Surface energy and density of states near the Fermi level of films with (110) faces

We calculate the surface energy and density of states near the Fermi level of 12 films with (110) faces. We use PBEsol and run the calculations in VASP. The table below shows the results.

```
crystal,crystal structure,film,surface energy (J/m²),DOS within 0.2 eV of the Fermi level (states/eV per atom)
LiPb(110),CsCl type,14.9 Å,0.5,0.43
Li2GaRh(110),F-43m,4.2 Å,1.0,0.45
Si2C(110),Imma,3.8 Å,1.4,0.46
ZrWTe8(110),P422,13.7 Å,0.3,0.35
HfCu(110),CsCl type,4.5 Å,1.9,1.48
CoRu(110),P4/mmm,7.2 Å,3.2,1.57
Al4Ni(110),I4/m,13.0 Å,0.8,0.43
Hf4TiN5(110),I4/mmm,4.5 Å,1.7,0.48
ZrSi(110),Cmcm,13.9 Å,2.6,0.63
TiAlCoCu(110),P4mm,9.9 Å,1.9,0.79
TiN(110),rock salt,10.4 Å,3.0,0.45
PdPt(110),P4/mmm,13.6 Å,2.1,1.86
```

PdPt(110) has the highest density of states near the Fermi level in the table, at 1.86 states/eV per atom. ZrWTe8(110) has the lowest, at 0.35 states/eV per atom. The table shows a trend. The density of states near the Fermi level is usually higher in crystals whose surface energy is higher. An exception is TiN(110) against HfCu(110): TiN(110) has the higher surface energy of the two (3.0 J/m² against 1.9 J/m²), yet its density of states near the Fermi level of 0.45 states/eV per atom is lower than that of HfCu(110) (1.48 states/eV per atom).